The table below gives the formation energy and lattice parameter a of 6 crystals of space group P-43m that contain phosphorus, as calculated with rSCAN in VASP. The mean atomic mass is not a result of the calculations. It follows directly from the chemical formula.

| crystal | formation energy (eV/atom) | mean atomic mass (u) | a (Å) |
|---|---|---|---|
| LiPF4 | -2.1547 | 19 | 4.28 |
| Al3GaP4 | -0.7033 | 34 | 5.46 |
| GaIn3P4 | -0.3897 | 67 | 5.79 |
| GaB3P4 | -0.2745 | 28 | 4.77 |
| In3BP4 | -0.1717 | 60 | 5.56 |
| InB3P4 | -0.0036 | 34 | 4.91 |

The mean atomic mass generally increases with the lattice parameter a. Where the lattice parameter a is larger, the mean atomic mass is for the most part higher too. The largest lattice parameter a in the table belongs to GaIn3P4 (5.79 Å). The smallest is that of LiPF4 (4.28 Å).